For 10 crystals that contain niobium, we calculated the density and volume per atom with PBE, using VASP. The results are collected in the table below. The mean atomic mass in the table is not a calculated quantity. It follows directly from the chemical formula.

```
crystal	mean atomic mass (u)	density (g/cm³)	volume per atom (Å³)
NbFe2N3 (Amm2)	41	5.1	13.4
NbSnSe4 (P-3m1)	88	5.8	25.4
Na2Nb2O (P4/mmm)	50	4.3	19.1
Nb2AlB5 (P-3m1)	33	4.4	12.7
CaNb2O5 (P6mm)	38	3.4	18.8
NbSiO4 (P6/mmm)	31	5.3	9.6
NbAlF3 (cubic perovskite)	35	3.8	15.6
Nb2Cl3 (P-3m1)	58	4.2	23.1
NbMn (NiAs type)	74	7.7	15.8
NbH (WC type)	47	7.4	10.5
```

Crystals with a larger volume per atom tend to have a higher mean atomic mass as well, though not necessarily without exceptions. NbAlF3 and NbH run against this pattern. NbAlF3 has the larger volume per atom (15.6 Å³ vs. 10.5 Å³), and still its mean atomic mass, 35 u, is lower than the 47 u found for NbH.

NbAlF3 and NbMn have almost the same volume per atom (15.6 Å³ and 15.8 Å³) but a clearly different mean atomic mass: 35 u against 74 u. The volume per atom is largest for NbSnSe4 (25.4 Å³) and smallest for NbSiO4 (9.6 Å³).